Minimum optical phonon frequency, bulk modulus, mean nearest-neighbour distance and Poisson's ratio across a set of crystals that contain sulfur

We have now calculated the minimum optical phonon frequency, bulk modulus, mean nearest-neighbour distance and Poisson's ratio for 6 crystals that contain sulfur, using PET-OMat-S in UPET, and the results are collected in the table.

| crystal | min. optical phonon at Γ (cm⁻¹) | bulk modulus (GPa) | mean nearest-neighbour distance (Å) | Poisson's ratio |
|---|---|---|---|---|
| PtS (P4_2/mmc) | 106.4 | 112 | 2.33 | 0.3629 |
| AlW4S8 (F-43m) | 98.4 | 92 | 2.33 | 0.3065 |
| Li4SiGeS6 (P1) | 84.5 | 34 | 2.24 | 0.2853 |
| Mn3SeS2 (I-4m2) | 70.4 | 51 | 2.47 | 0.3385 |
| MgPbS2 (P4/mmm) | -93.3 | 59 | 2.85 | 0.2544 |
| ZnPbS2 (P4/mmm) | -142.1 | 53 | 2.81 | 0.2708 |

At the top end of the mean nearest-neighbour distance column is MgPbS2 (2.85 Å), and at the bottom end is Li4SiGeS6 (2.24 Å). On the whole, the mean nearest-neighbour distance goes down as the minimum optical phonon frequency goes up, although some crystals may not fit the trend. PtS and Li4SiGeS6 go against this. The minimum optical phonon frequency of PtS is higher (106.4 cm⁻¹ versus 84.5 cm⁻¹), but its mean nearest-neighbour distance, 2.33 Å, is larger than the 2.24 Å of Li4SiGeS6. A quick reading guide for the phonon table: negative values mark imaginary frequencies. Where one appears, the structure is not stable in this form.